Listed below are density of states near the Fermi level, density and volume per atom of 11 crystals that contain germanium. Every value was calculated with LDA using GPAW.

```
crystal     structure  DOS within 0.2 eV of the Fermi level (states/eV per atom)  density (g/cm³)  volume per atom (Å³)
AlSiGeO6           P2                                                      0.754              2.6                15.788
Ti2SiGe3         P3m1                                                      0.453              5.1                18.596
InGe      zinc blende                                                      0.634              5.7                27.417
GeSn        rock salt                                                      0.517              7.1                22.514
LaRhGe3          I4mm                                                      0.314              8.0                18.973
GePb             R-3m                                                      0.466              8.9                25.986
LiPd2Ge       Heusler                                                      0.435              9.3                13.070
MnPdGe          P-62m                                                      0.330              9.4                13.736
Ni3Ge      Cu3Au type                                                      0.556              9.7                10.629
Pd2GeSn        Pmn2_1                                                      0.230              9.9                16.900
TaSiGe             Cm                                                      0.264             10.5                14.865
```

At the top of the range, TaSiGe reaches a density of 10.5 g/cm³. At the bottom stands AlSiGeO6 with 2.6 g/cm³. Crystals with a higher density mostly have a lower density of states near the Fermi level, though not without exceptions. Against the trend, the density of states near the Fermi level of Ni3Ge (0.556 states/eV per atom) is higher than that of LaRhGe3 (0.314 states/eV per atom), even though the density of Ni3Ge is higher, 9.7 g/cm³ against 8.0 g/cm³. Comparing GeSn with Ti2SiGe3 gives a further exception: the density is higher for GeSn (7.1 g/cm³) than for Ti2SiGe3 (5.1 g/cm³), but the density of states near the Fermi level is higher for GeSn (0.517 states/eV per atom) than for Ti2SiGe3 (0.453 states/eV per atom). On average, the density is 6.1 g/cm³ for the 3 crystals that contain silicon and 8.5 g/cm³ for the others.